Minimum direct gap, electron affinity and ionisation energy for a set of films that contain titanium

For 11 films that contain titanium, the following table gives the minimum direct gap, electron affinity and ionisation energy as calculated with HSE06 in VASP. A relaxation with r2SCAN provides the crystal structures used here.

\begin{tabular}{lrrrrr}
\hline
crystal & crystal structure & film & minimum direct gap (eV) & electron affinity (eV) & ionisation energy (eV) \\
\hline
ThTi2O6(010) & C2/m & 7.6 Å & 4.77 & 2.664 & 7.4 \\
TiSiC2(11-20) & P3m1 & 8.1 Å & 1.85 & 2.917 & 4.7 \\
ZrTiO4(001) & C2/m & 14.4 Å & 4.34 & 3.099 & 7.3 \\
SrCaTi2O6(100) & I-42m & 10.8 Å & 4.03 & 3.204 & 7.2 \\
Li2TiF6(001) & P4\_2/mnm & 18.1 Å & 6.71 & 3.273 & 10.0 \\
TiRhAs(110) & half-Heusler & 8.2 Å & 0.63 & 3.747 & 4.4 \\
TiO2(10-11) & P3\_121 & 3.9 Å & 4.28 & 4.248 & 8.5 \\
HfTiSe4(010) & P2\_1/m & 7.7 Å & 1.68 & 4.909 & 6.5 \\
TiSnS4(110) & Imma & 10.0 Å & 1.73 & 5.098 & 6.8 \\
HfTiS4(010) & Cmmm & 12.6 Å & 0.56 & 5.975 & 6.5 \\
TiGeO4(010) & Cmmm & 9.6 Å & 2.31 & 6.219 & 8.5 \\
\hline
\end{tabular}

The minimum direct gap ranges from 0.56 eV for HfTiS4(010) to 6.71 eV for Li2TiF6(001). The table shows a general tendency for the ionisation energy to increase along with the minimum direct gap, although not in every case. ZrTiO4(001) and TiGeO4(010) go against this tendency: ZrTiO4(001) has the larger minimum direct gap (4.34 eV against 2.31 eV), yet its ionisation energy is lower (7.3 eV against 8.5 eV). Averaged over the 5 crystals that contain oxygen, the minimum direct gap is 3.95 eV, compared with 2.19 eV for the rest.